The table below lists the electron affinity, ionisation energy, surface energy and minimum direct gap of 10 films that contain oxygen, all of which I calculated with PBEsol in VASP.

| crystal | crystal structure | film | electron affinity (eV) | ionisation energy (eV) | surface energy (J/m²) | minimum direct gap (eV) |
|---|---|---|---|---|---|---|
| Y2Si3N4O3(100) | P-42_1m | 3.8 Å | 2.445 | 5.04 | 1.82 | 2.6 |
| GaCuO2(100) | Pna2_1 | 13.3 Å | 4.833 | 5.03 | 0.80 | 0.3 |
| HfPbO3(001) | Pnma | 8.7 Å | 3.484 | 5.41 | 1.22 | 2.2 |
| NaNbO3(10-11) | R-3 | 4.4 Å | 2.635 | 6.52 | 0.65 | 3.9 |
| VTlO3(010) | Pbcm | 21.9 Å | 4.311 | 6.95 | 0.22 | 2.7 |
| TiGeO4(001) | P-42_1m | 17.6 Å | 4.287 | 5.76 | 1.98 | 1.5 |
| ZnWO4(010) | P2/c | 11.4 Å | 4.204 | 7.16 | 0.41 | 3.1 |
| ZrSeO(001) | P2_13 | 8.7 Å | 3.187 | 4.61 | 1.23 | 1.8 |
| HfO2(010) | P2_12_12 | 7.7 Å | 1.713 | 3.79 | 2.78 | 2.2 |
| YAlO3(11-20) | R-3c | 7.9 Å | 2.514 | 6.50 | 1.44 | 4.0 |

The surface energy and the ionisation energy mostly move in opposite directions: when the surface energy is higher, the ionisation energy is usually lower. I noticed at least one case that does not fit. With 1.98 J/m², the surface energy of TiGeO4(001) is higher than the 0.80 J/m² of GaCuO2(100), but the ionisation energy of TiGeO4(001) is higher, at 5.76 eV against 5.03 eV. I found the highest surface energy for HfO2(010), at 2.78 J/m², while the lowest belongs to VTlO3(010), at 0.22 J/m².